Calculations with PBEsol in GPAW were carried out for 18 crystals that contain tellurium. The table gives the resulting densities of states near the Fermi level. The mean atomic mass listed in the table is not a result of the calculations but follows directly from the chemical formula.

| crystal | DOS within 0.2 eV of the Fermi level (states/eV per atom) | mean atomic mass (u) |
|---|---|---|
| GaInNiTe4 (I-4) | 0.81 | 107.7 |
| NiAg2GeTe4 (I-42m) | 0.78 | 107.2 |
| RhTe2 (Pnnm) | 0.73 | 119.4 |
| Cr2TeSe (Amm2) | 0.69 | 77.6 |
| MnCrTe2 (P-3m1) | 0.65 | 90.5 |
| Rh3Te2 (Cmcm) | 0.64 | 112.8 |
| NiGeTeS (R3m) | 0.62 | 72.7 |
| ScTe (P6_3/mmc) | 0.52 | 86.3 |
| Pd3PtTe4 (P-3m1) | 0.50 | 128.1 |
| CuTe (rock salt) | 0.49 | 95.6 |
| Hg2TeS (P4/mmm) | 0.45 | 140.2 |
| AlAuTeSe (P4mm) | 0.24 | 107.6 |
| CrAgTe2 (R3m) | 0.19 | 103.8 |
| CdSnTeSe (Cm) | 0.14 | 109.4 |
| Hf2TeN2 (P-3m1) | 0.12 | 102.5 |
| SbAsTe2S (Cm) | 0.11 | 96.8 |
| Hg2TeS (R3m) | 0.07 | 140.2 |
| Bi2TeO2 (I4/mmm) | 0.04 | 115.5 |

The highest density of states near the Fermi level in the table belongs to GaInNiTe4 (0.81 states/eV per atom), the lowest to Bi2TeO2 (0.04 states/eV per atom). For the crystals listed, the mean atomic mass gives no reliable indication of the density of states near the Fermi level.